### Table of band gaps for crystals that contain sodium

Here are 6 crystals that contain sodium with their band gaps. The values come from PBEsol calculations run in VASP 6.6.1. Before these calculations, the structures had been relaxed with PBE. No calculation is behind the mean atomic mass. It is read off the formula.

```
crystal      structure  mean atomic mass (u)  band gap (eV)
Rb3NaMg4F12      Im-3m                    30          6.485
KNaBr2F8          I422                    31          2.929
Na2GeO3         Cmc2_1                    28          2.880
NaCa2Nb3O10     P4/mmm                    34          1.569
NaBiO2            P4mm                    66          1.154
Na3LiFe4S8          P1                    35          0.493
```

On the whole, band gap goes down as mean atomic mass goes up: where the mean atomic mass is higher, the band gap tends to be smaller. Rb3NaMg4F12 and Na2GeO3 go against this. Rb3NaMg4F12 has the higher mean atomic mass of the two (30 u against 28 u), yet its band gap is larger: 6.485 eV against 2.880 eV. Band gaps from PBEsol are usually smaller than measured ones.